**Films with (100) faces compared by density of states near the Fermi level and work function**

Here are 9 films with (100) faces, each with its density of states near the Fermi level and work function as calculated by PBEsol. The calculations were run in SIESTA 5.4.2. These calculations start from structures that had already been relaxed, using PBE rather than the method applied here.

| crystal | crystal structure | film | DOS within 0.2 eV of the Fermi level (states/eV per atom) | work function (eV) |
|---|---|---|---|---|
| La2Sb(100) | I4/mmm | 4.7 Å | 1.770 | 1.819 |
| Ti2Ta3W5(100) | – | 8 Å, Ti at the surface | 1.274 | 3.050 |
| Hf4CN(100) | Cmmm | 11.4 Å | 0.668 | 3.141 |
| Hf2Ag(100) | I4/mmm | 6.4 Å | 1.269 | 3.218 |
| Ti5C2N3(100) | C2/m | 4.4 Å | 0.754 | 4.059 |
| HfNiSi2(100) | Pmn2_1 | 7.7 Å | 0.403 | 4.069 |
| HfNi2Si2(100) | I4/mmm | 7.5 Å | 0.827 | 4.538 |
| WMoN2(100) | Pnnm | 4.9 Å | 0.412 | 4.547 |
| PdPtSiGe(100) | Pmn2_1 | 5.4 Å | 0.436 | 4.618 |

There is a general tendency in the table for a larger work function to go along with a lower density of states near the Fermi level. One exception is HfNi2Si2(100). Its work function of 4.538 eV is larger than the 3.141 eV of Hf4CN(100), but its density of states near the Fermi level, at 0.827 states/eV per atom, is higher than that of Hf4CN(100), at 0.668 states/eV per atom.